## Values of electronic permittivity, mean nearest-neighbour distance and density calculated for crystals that contain titanium

The electronic permittivity, mean nearest-neighbour distance and density reported here for 6 crystals that contain titanium are calculated values. They were obtained with VASP, using PBEsol.

| crystal | electronic relative permittivity | mean nearest-neighbour distance (Å) | density (g/cm³) |
|---|---|---|---|
| ZrHf2TiO8 (I-4) | 5.574 | 1.9716 | 8.0 |
| Hf2TiGeO8 (P2) | 4.731 | 1.9269 | 6.8 |
| Ti2GePbO6 (P4mm) | 6.342 | 1.9405 | 6.1 |
| ZrTi3O8 (I-42m) | 7.179 | 1.8975 | 5.0 |
| TiSi3O8 (Cmmm) | 4.577 | 1.7939 | 4.2 |
| ZrTiSi2O8 (P-4m2) | 2.454 | 1.6678 | 2.0 |

Of the crystals listed, ZrHf2TiO8 has the largest mean nearest-neighbour distance (1.9716 Å) and ZrTiSi2O8 the smallest mean nearest-neighbour distance (1.6678 Å). Where the density is higher, the mean nearest-neighbour distance is mostly larger too. This trend is not followed by Hf2TiGeO8 and Ti2GePbO6. For Hf2TiGeO8, the density is 6.8 g/cm³ and the mean nearest-neighbour distance is 1.9269 Å, while for Ti2GePbO6 they are 6.1 g/cm³ and 1.9405 Å. Thus the density of Hf2TiGeO8 is higher, but its mean nearest-neighbour distance is smaller.

From calculations of this kind it is not apparent whether all of these crystals can be made. Some of them exist only on paper.